This section reports bulk modulus and shear modulus of 12 crystals of space group Imm2, computed with PET-OMat-S in UPET. The column of mean atomic mass is included for reference and is determined by composition alone.

| crystal | bulk modulus (GPa) | mean atomic mass (u) | shear modulus (GPa) |
|---|---|---|---|
| TiAl2Cu | 102.5 | 41.34 | 49.92 |
| TiNb3N2 | 189.5 | 59.10 | 62.57 |
| Al6Co2NiPtRh2 | 173.4 | 61.61 | 44.84 |
| In7AsP6 | 56.5 | 76.04 | 30.40 |
| Si4GeSn5 | 50.3 | 77.85 | 33.64 |
| In5As2P3 | 53.4 | 81.69 | 29.05 |
| MnZn2Te3 | 41.2 | 94.75 | 16.01 |
| LaSmCu2Rh2 | 104.3 | 103.70 | 32.27 |
| Ta2AsP | 190.2 | 116.95 | 105.41 |
| MgHg2Te2Se | 36.0 | 126.61 | 13.50 |
| MgHg2Te3 | 32.4 | 134.71 | 13.13 |
| Lu3PdPt2Bi3 | 88.3 | 183.16 | 41.53 |

The bulk modulus ranges from 32.4 GPa for MgHg2Te3 to 190.2 GPa for Ta2AsP. The bulk modulus and the shear modulus broadly rise together: a higher bulk modulus usually comes with a higher shear modulus. In7AsP6 and Si4GeSn5 do not follow this tendency. In7AsP6 has the higher bulk modulus (56.5 GPa against 50.3 GPa), but its shear modulus (30.40 GPa) is lower than that of Si4GeSn5 (33.64 GPa). Another case: with bulk modulus values of 104.3 GPa for LaSmCu2Rh2 and 88.3 GPa for Lu3PdPt2Bi3, LaSmCu2Rh2 has the higher bulk modulus, while its shear modulus of 32.27 GPa is lower than the value of 41.53 GPa found for Lu3PdPt2Bi3. The 3 crystals that contain tellurium have a mean bulk modulus of 36.5 GPa. For the others the mean is 112.0 GPa.